We calculated the transverse speed of sound and mean nearest-neighbour distance for 13 crystals that contain calcium with PET-OMAD-S in UPET 0.3.1, and the results are listed below.

```
crystal      structure  transverse speed of sound (km/s)  mean nearest-neighbour distance (Å)
Sr3Ca3V4O14       Cmmm                             4.313                                2.038
Sr2CaV2O7         Amm2                             4.039                                2.051
Ca3BiN           Pm-3m                             3.198                                2.622
Ca2WSeO8           I-4                             2.665                                1.842
Sr3CaBr2N2          Pm                             2.650                                2.677
Ca2TeSe         P4/mmm                             2.591                                3.048
Sr2CaSe3         P-3m1                             2.533                                3.027
Ca3TlN           Pm-3m                             2.487                                2.640
CaCuPt4           Cmmm                             2.180                                2.657
CaPb3S4          Pm-3m                             2.069                                2.925
Ca3PbTe4         Pm-3m                             2.060                                3.170
CaPbSe2         P4/mmm                             2.048                                3.002
Ca6Sb3Br2Cl       P31m                             1.617                                2.924
```

The mean nearest-neighbour distance runs from 1.842 Å for Ca2WSeO8 up to 3.170 Å for Ca3PbTe4. Crystals with a higher transverse speed of sound mostly have a smaller mean nearest-neighbour distance. Here is one case that does not fit: the transverse speed of sound is 2.591 km/s for Ca2TeSe and 1.617 km/s for Ca6Sb3Br2Cl, while the mean nearest-neighbour distance is 3.048 Å for Ca2TeSe and 2.924 Å for Ca6Sb3Br2Cl, so Ca2TeSe has the larger mean nearest-neighbour distance of the two. A further exception shows up when we compare Sr2CaV2O7 with Ca2WSeO8. Even though Sr2CaV2O7 has the higher transverse speed of sound of the two (4.039 km/s versus 2.665 km/s), the mean nearest-neighbour distance of Sr2CaV2O7 is larger, with 2.051 Å while Ca2WSeO8 reaches 1.842 Å. Ca2WSeO8 and Sr3CaBr2N2 are close in transverse speed of sound, 2.665 km/s against 2.650 km/s, yet they differ clearly in mean nearest-neighbour distance, 1.842 Å against 2.677 Å.